### Results for silicon-doped crystals that contain selenium: distance to the site's neighbours, change in volume per atom and maximum gap near the Fermi level

This table gives computed distance to the site's neighbours, change in volume per atom and maximum gap near the Fermi level for 7 silicon-doped crystals that contain selenium. The calculations used PBE+D3(BJ) as implemented in GPAW 26.7.0.

| crystal | crystal structure | defect | mean distance to neighbours (Å) | change in volume (%) | max. gap near the Fermi level (eV) |
|---|---|---|---|---|---|
| AlAsSe2S2 | P-4 | Si-doped, cell of 24 atoms | 2.226 | -2.81 | 1.13 |
| Ga4SeS3 | P3m1 | Si-doped, cell of 32 atoms | 2.270 | -0.68 | 1.05 |
| Ga2SeS | P3m1 | Si-doped, cell of 32 atoms | 2.270 | -0.24 | 0.80 |
| Ga4TeSeS2 | P3m1 | Si-doped, cell of 32 atoms | 2.289 | -0.47 | 0.22 |
| Ga8Se5S3 | P3m1 | Si-doped, cell of 48 atoms | 2.386 | -0.70 | 0.83 |
| GaSe | P6_3/mmc | Si-doped, −0.8% biaxial strain in the (0001) plane, cell of 32 atoms | 2.390 | -0.97 | 0.75 |
| Al4Se3S | P3m1 | Si-doped, cell of 32 atoms | 2.410 | -1.42 | 1.08 |

A larger change in volume per atom usually goes with a smaller maximum gap near the Fermi level in this set. Si-doped Ga4SeS3 and Si-doped GaSe form an exception. Si-doped Ga4SeS3 leads in change in volume per atom, with -0.68 % against -0.97 %. Its maximum gap near the Fermi level is larger nonetheless, with 1.05 eV against 0.75 eV. Among these crystals, the maximum gap near the Fermi level is largest for Si-doped AlAsSe2S2 (1.13 eV). It is smallest for Si-doped Ga4TeSeS2 (0.22 eV).